I calculated density of states near the Fermi level and work function for 8 films with (110) faces with r2SCAN+SOC, using the unnamed code. The results are collected in the table below. I took the crystal structures from a previous relaxation with PBEsol.

| crystal | crystal structure | film | DOS within 0.2 eV of the Fermi level (states/eV per atom) | work function (eV) |
|---|---|---|---|---|
| LaAg2(110) | Imma | 10.0 Å | 0.79 | 3.26 |
| W6Mo(110) | C2/m | 8.7 Å | 0.70 | 4.62 |
| HfN(110) | rock salt | 12.7 Å | 0.42 | 3.65 |
| LaPbSe2(110) | – | 8 Å, Pb at the surface | 0.42 | 3.88 |
| Zr3Hf2C5(110) | – | 8 Å, Hf at the surface | 0.41 | 3.72 |
| GaPt(110) | – | 10 Å, Ga at the surface | 0.34 | 4.79 |
| WSi2(110) | I4/mmm | 15.9 Å | 0.33 | 4.22 |
| Au(110) | fcc | 13.0 Å | 0.29 | 4.97 |

The largest value of density of states near the Fermi level in this set, 0.79 states/eV per atom, is that of LaAg2(110). The smallest, 0.29 states/eV per atom, is that of Au(110). In most cases a larger work function goes along with a lower density of states near the Fermi level. An exception is W6Mo(110): its work function (4.62 eV) is larger than that of Zr3Hf2C5(110) (3.72 eV), yet its density of states near the Fermi level (0.70 states/eV per atom) is higher than that of Zr3Hf2C5(110) (0.41 states/eV per atom).